Formation energy and lattice parameter a, crystals of space group P6_3/mmc that contain carbon

Formation energy and lattice parameter a were calculated for 8 crystals of space group P6_3/mmc that contain carbon with PBE in Quantum ESPRESSO 7.5 and are collected below.

```
crystal,formation energy (eV/atom),a (Å)
Cr2AlC,-0.212,2.840
V2AlC,-0.568,2.906
Ti4AlC3,-0.844,3.082
AlW4C3,0.143,3.113
Ti2Al3C4,-0.440,3.254
Ta2Al3C4,-0.302,3.293
Hf2Al3C4,-0.542,3.337
NbC,-0.467,3.712
```

NbC has the largest lattice parameter a in the table, 3.712 Å. Cr2AlC has the smallest, 2.840 Å. The table gives no clear link between lattice parameter a and formation energy.